**Crystals with the fluorite structure: lattice parameter a and density**

The table gives calculated lattice parameter a and density for 6 crystals with the fluorite structure. The calculations were done in VASP 6.6.1 at the PBEsol+D4 level.

```
crystal  a (Å)  density (g/cm³)
HfO2      5.01            11.14
PbO2      5.31            10.61
SnO2      5.07             7.68
NiSi2     5.36             4.95
SrCl2     6.88             3.24
MgH2      4.70             1.69
```

Comparing the density with the lattice parameter a does not show a clear pattern for these crystals. The largest lattice parameter a we found belongs to SrCl2, at 6.88 Å. The smallest belongs to MgH2, at 4.70 Å.